The gap between filled and empty levels and maximum atomic spin moment of 8 point defects in crystals that contain tantalum are tabulated below. I obtained them from calculations with r2SCAN, carried out in VASP.

| crystal | crystal structure | defect | gap between filled and empty levels (eV) | max. spin moment of an atom (μB) |
|---|---|---|---|---|
| ScHfTaO6 | P4_2nm | Ta vacancy, cell of 35 atoms | 0.7 | 1.0 |
| Li2TaNbO6 | R3 | Sn-doped, cell of 40 atoms | 0.0 | 0.2 |
| Ta2O5 | Cmmm | 25% Pd | 0.1 | 0.3 |
| YScTa2O8 | P2 | Ta vacancy (site 2 of 2), cell of 23 atoms | 1.0 | 1.2 |
| TaFePb2O6 | Fm-3m | Pb vacancy, cell of 39 atoms | 0.0 | 3.9 |
| TaFeSb | half-Heusler | Fe-on-Sb antisite, cell of 24 atoms | 0.0 | 3.1 |
| LuYTa2O8 | C2 | 12.5% N | 1.2 | 0.5 |
| TaVO5 | Pnma | H interstitial, cell of 29 atoms | 2.3 | 0.4 |

There is no consistent pattern linking gap between filled and empty levels to maximum atomic spin moment among these entries.